## Mean nearest-neighbour distance and surface energy of films with (110) faces

The table lists mean nearest-neighbour distance and surface energy for 14 films with (110) faces, calculated at the PET-OMat-S level with UPET.

<table>
<tr><th>crystal</th><th>crystal structure</th><th>film</th><th>mean nearest-neighbour distance (Å)</th><th>surface energy (J/m²)</th></tr>
<tr><td>SrB6(110)</td><td>Pm-3m</td><td>11.8 Å</td><td>1.8847</td><td>2.6</td></tr>
<tr><td>TaVRu2(110)</td><td>P4/mmm</td><td>4.1 Å</td><td>2.5432</td><td>2.6</td></tr>
<tr><td>Fe3CoNiPt(110)</td><td>P4mm</td><td>3.7 Å</td><td>2.4423</td><td>2.2</td></tr>
<tr><td>NiCu(110)</td><td>P4/mmm</td><td>5.2 Å</td><td>2.4848</td><td>2.0</td></tr>
<tr><td>Co2Pd(110)</td><td>I4/mmm</td><td>3.7 Å</td><td>2.3658</td><td>1.9</td></tr>
<tr><td>BeAlB(110)</td><td>half-Heusler</td><td>8.7 Å</td><td>2.1102</td><td>1.9</td></tr>
<tr><td>MgNbPt2(110)</td><td>P4/mmm</td><td>8.1 Å</td><td>2.7750</td><td>1.8</td></tr>
<tr><td>PdPt3Mo2(110)</td><td>Pmm2</td><td>4.5 Å</td><td>2.5856</td><td>1.8</td></tr>
<tr><td>FeRu2Pb(110)</td><td>Heusler</td><td>11.0 Å</td><td>2.6224</td><td>1.4</td></tr>
<tr><td>ThPdSn(110)</td><td>half-Heusler</td><td>9.5 Å</td><td>2.8299</td><td>1.2</td></tr>
<tr><td>MgAu(110)</td><td>CsCl type</td><td>4.6 Å</td><td>2.8249</td><td>0.8</td></tr>
<tr><td>Ti3Sn2Sb2(110)</td><td>C2/m</td><td>8.0 Å</td><td>2.7798</td><td>0.8</td></tr>
<tr><td>Na2Se(110)</td><td>antifluorite</td><td>4.8 Å</td><td>2.8586</td><td>0.3</td></tr>
<tr><td>CdTe(110)</td><td>zinc blende</td><td>11.7 Å</td><td>2.8271</td><td>0.2</td></tr>
</table>

The mean nearest-neighbour distance ranges from 1.8847 Å for SrB6(110) to 2.8586 Å for Na2Se(110). Crystals with a larger mean nearest-neighbour distance mostly have a lower surface energy.

The trend does not hold for TaVRu2(110) and BeAlB(110): with a larger mean nearest-neighbour distance (2.5432 Å against 2.1102 Å), TaVRu2(110) has a higher surface energy (2.6 J/m² against 1.9 J/m²). MgNbPt2(110) and Ti3Sn2Sb2(110) have nearly the same mean nearest-neighbour distance (2.7750 Å and 2.7798 Å) but clearly different surface energies (1.8 J/m² and 0.8 J/m²).